Listed below are the elastic constant C11, elastic constant C13, elastic constant C33 and density of 14 crystals of three elements, as calculated with EAM in LAMMPS.

| crystal | structure | C11 (GPa) | C13 (GPa) | C33 (GPa) | density (g/cm³) |
|---|---|---|---|---|---|
| Fe3Pd3Pt2 | P-4m2 | 263 | 193.1 | 243.3 | 13.58 |
| TaW5Mo2 | I4/mmm | 456 | 190.8 | 450.7 | 16.68 |
| FePd6Pt | P4/mmm | 251 | 177.2 | 242.5 | 12.90 |
| Fe8Co7Pt | P4/mmm | 240 | 176.8 | 229.7 | 9.56 |
| CoNiPt | P4/nmm | 292 | 175.1 | 196.1 | 14.40 |
| Co5Ni2Pt3 | P3m1 | 263 | 137.7 | 293.5 | 13.30 |
| Co4Ag3Pd | R-3m | 254 | 115.2 | 274.1 | 9.88 |
| Co10NiCu | P3m1 | 264 | 110.2 | 332.5 | 8.82 |
| Fe2PdPt | P3m1 | 261 | 105.9 | 237.7 | 13.07 |
| Fe2NiPt | R3m | 246 | 91.4 | 254.4 | 12.56 |
| CoCu2Ag2 | R3m | 189 | 89.0 | 206.4 | 9.40 |
| CoCuAg2 | R3m | 193 | 86.6 | 207.9 | 9.63 |
| CoNi3Cu4 | R3m | 262 | 71.4 | 270.1 | 8.93 |
| AlCo2Cu | P3m1 | 134 | 50.5 | 188.9 | 7.00 |

- The highest density in the table is found for TaW5Mo2 (16.68 g/cm³), and the lowest density for AlCo2Cu (7.00 g/cm³).
- In most cases, the elastic constant C13 is higher where the density is higher.
- An exception to this tendency is provided by Fe2PdPt and Fe8Co7Pt: Fe2PdPt has the higher density of the two (13.07 g/cm³ against 9.56 g/cm³), yet its elastic constant C13 (105.9 GPa) is lower than that of Fe8Co7Pt (176.8 GPa).
- A similar density does not imply a similar elastic constant C13, as shown by Fe8Co7Pt (9.56 g/cm³, 176.8 GPa) and CoCuAg2 (9.63 g/cm³, 86.6 GPa).
- A mean density of 8.76 g/cm³ is obtained for the 5 crystals that contain copper, and one of 12.88 g/cm³ for the rest.